Calculated values, PET-OMAD-S in UPET: change in volume per atom, distance to the site's neighbours and substitution energy for 15 sodium-doped crystals, one row per crystal.

```
crystal    crystal structure                                                             defect  change in volume (%)  mean distance to neighbours (Å)  substitution energy (eV)
KH                 rock salt                                         Na-doped, cell of 32 atoms                 -2.09                             2.65                      0.23
BaTiO3                  Amm2  Na-doped, +1% biaxial strain in the (001) plane, cell of 30 atoms                 -1.13                             2.84                      3.74
SrSiO3      cubic perovskite                                         Na-doped, cell of 40 atoms                 -1.11                             2.58                      3.55
KAu4Sn2               I4/mcm                                         Na-doped, cell of 28 atoms                 -1.00                             3.31                      0.18
LaHg               CsCl type                                         Na-doped, cell of 32 atoms                 -0.69                             3.30                      0.55
SrAlAg2Sb               I4mm                                         Na-doped, cell of 25 atoms                 -0.66                             3.53                      1.76
ZrNi2            cubic Laves                                         Na-doped, cell of 24 atoms                 -0.55                             2.88                      1.46
K2NbSbO6                Pmm2                                         Na-doped, cell of 40 atoms                 -0.47                             2.79                      0.28
HfTaNbC3                P3m1                                         Na-doped, cell of 24 atoms                  0.14                             2.34                      5.33
ZrHfN2                P4/mmm                                         Na-doped, cell of 32 atoms                  0.21                             2.32                      2.33
Ag5Pb2O6               P-31m                                         Na-doped, cell of 26 atoms                  0.73                             2.27                     -2.27
ZrHfV4                 F-43m                                         Na-doped, cell of 24 atoms                  1.23                             3.12                      2.80
LiBr                wurtzite                                         Na-doped, cell of 36 atoms                  2.00                             2.78                      0.21
RuO2                P4_2/mnm                                         Na-doped, cell of 24 atoms                  2.91                             2.19                      0.43
Li2ZnCdF6                 R3                                         Na-doped, cell of 40 atoms                  2.92                             2.15                      0.65
```

Sorting by the change in volume per atom does not bring the substitution energy into any recognisable order. The substitution energy of Na-doped HfTaNbC3, 5.33 eV, is the highest substitution energy here, while that of Na-doped Ag5Pb2O6, -2.27 eV, is the lowest substitution energy. I treat the defects as neutral and take the pure elements as the reservoir for added or removed atoms.